Using PBEsol as implemented in VASP 6.6.1, we computed the transverse speed of sound, shear modulus and volume per atom of 10 crystals that contain oxygen, and the table shows them side by side.

```
crystal      structure  transverse speed of sound (km/s)  shear modulus (GPa)  volume per atom (Å³)
Na2NbVO6         Fm-3m                             4.787                 97.0                11.218
ScAlO3            C2/m                             4.682                 77.8                11.217
Hf2CO            P-3m1                             3.162                134.8                11.859
LuYO3              R32                             3.022                 68.2                13.883
NaBiO3             R3c                             2.864                 57.1                13.348
NaHO            P2_1/m                             2.649                 15.0                10.343
ScAuO2            R-3m                             2.275                 43.3                13.597
ZnWPb2O6         Fm-3m                             2.246                 50.1                12.699
HfGeO4            C2/m                             2.228                 34.1                12.684
Zn3CdSiSnO8        R3m                             2.163                 28.8                11.246
```

No clear link between transverse speed of sound and volume per atom emerges from these rows. NaHO has the smallest volume per atom in the set, 10.343 Å³, while that of LuYO3 is the largest, at 13.883 Å³.